For 6 sheets that contain selenium, we calculated the ionisation energy, minimum direct gap and electron affinity with HSEsol, using VASP. The results are collected in the table. The structures used here come from an earlier relaxation with rev-vdW-DF2, not with the method of the present calculations.

| crystal | form | ionisation energy (eV) | minimum direct gap (eV) | electron affinity (eV) |
|---|---|---|---|---|
| PbSe | 2 layers | 4.9 | 1.57 | 3.337 |
| Mo2Te3Se | 2 layers | 5.0 | 1.55 | 3.674 |
| MgIn2Se4 | single layer | 6.0 | 1.58 | 4.388 |
| W2SeS3 | 2 layers | 5.4 | 2.21 | 3.559 |
| SnSe | 3 layers | 4.7 | 1.33 | 3.595 |
| PtSnSe4 | 2 layers | 6.0 | 1.38 | 4.775 |

On the whole, the electron affinity rises with the ionisation energy: where the ionisation energy is higher, the electron affinity is mostly larger too. Not every pair fits. Take PbSe (ionisation energy 4.9 eV, electron affinity 3.337 eV) and SnSe (ionisation energy 4.7 eV, electron affinity 3.595 eV): PbSe has the higher ionisation energy, yet its electron affinity is smaller.